Comparing Poisson's ratio, density, lattice parameter a and longitudinal speed of sound across crystals with the rock-salt structure

I calculated the Poisson's ratio, density, lattice parameter a and longitudinal speed of sound of 7 crystals with the rock-salt structure with MACE-MPA-0+D3(BJ). The program used was MACE. The results are collected in the table.

| crystal | Poisson's ratio | density (g/cm³) | a (Å) | longitudinal speed of sound (km/s) |
|---|---|---|---|---|
| CsF | 0.304 | 4.61 | 6.0271 | 2.89 |
| BaSe | 0.262 | 5.00 | 6.6004 | 3.91 |
| BaS | 0.256 | 4.29 | 6.3990 | 4.35 |
| BaO | 0.276 | 5.98 | 5.5432 | 4.42 |
| SrS | 0.226 | 3.70 | 5.9881 | 5.20 |
| CaS | 0.222 | 2.66 | 5.6452 | 6.57 |
| CaO | 0.215 | 3.40 | 4.7852 | 8.02 |

When the Poisson's ratio is higher, the density is usually higher too. Comparing CsF and BaSe shows an exception. The Poisson's ratio is higher for CsF (0.304) than for BaSe (0.262). The density, however, is lower for CsF (4.61 g/cm³) than for BaSe (5.00 g/cm³). The table spans values of the density from 2.66 g/cm³ to 5.98 g/cm³. The top value is found for BaO. The bottom value is found for CaS.